Using PBE in GPAW, the density of states near the Fermi level and lattice parameter a were calculated for 8 crystals of space group I4/mmm that contain zinc, and the results are tabulated below.

```
crystal,DOS within 0.2 eV of the Fermi level (states/eV per atom),a (Å)
Mg2ZnAs2,0.155,3.9237
SrZn2Ge2,0.241,4.4328
ZnAg2,0.289,2.9149
Zn2SnTe3,0.304,4.2539
Mg2Zn,0.328,3.2323
ZnCd2,0.356,3.0669
Li3Zn,0.398,4.1694
Hf2Zn,0.733,3.2470
```

The density of states near the Fermi level of Hf2Zn is the highest in the table, at 0.733 states/eV per atom, and that of Mg2ZnAs2 the lowest, at 0.155 states/eV per atom. No clear link between the lattice parameter a and the density of states near the Fermi level appears in these data. Compare Mg2Zn and Hf2Zn: close in lattice parameter a (3.2323 Å, 3.2470 Å), they are well apart in density of states near the Fermi level (0.328 states/eV per atom, 0.733 states/eV per atom).